Below are calculated values for 9 crystals of space group Pmm2 that contain selenium. The table gives the maximum zone-centre phonon frequency without LO shift, band gap and lattice parameter a, computed with PBEsol in the unnamed plane-wave code.

| crystal | max. phonon at Γ, no LO shift (cm⁻¹) | band gap (eV) | a (Å) |
|---|---|---|---|
| BeCdSeS | 512.5 | 1.5 | 3.7455 |
| Mg3Cd3SeS5 | 330.1 | 0.6 | 3.7801 |
| Zn4SeS3 | 327.7 | 1.7 | 3.8358 |
| RbCeSeO | 328.1 | 0.0 | 3.9534 |
| BeCdTeSe | 463.1 | 1.0 | 4.0181 |
| Cd4SeS3 | 287.2 | 0.8 | 4.1628 |
| ZnCdTeSe | 184.1 | 0.5 | 4.2541 |
| CdPbSeS | 233.7 | 0.8 | 4.3020 |
| HgPbSeS | 212.8 | 0.3 | 4.3554 |

BeCdSeS has the highest maximum zone-centre phonon frequency without LO shift in the table, 512.5 cm⁻¹. ZnCdTeSe has the lowest, 184.1 cm⁻¹. As a tendency, the lattice parameter a is smaller in crystals whose maximum zone-centre phonon frequency without LO shift is higher. Compare BeCdTeSe with Zn4SeS3. The maximum zone-centre phonon frequency without LO shift is 463.1 cm⁻¹ for BeCdTeSe and 327.7 cm⁻¹ for Zn4SeS3. The lattice parameter a is 4.0181 Å for BeCdTeSe and 3.8358 Å for Zn4SeS3, so it is larger for the crystal with the higher maximum zone-centre phonon frequency without LO shift.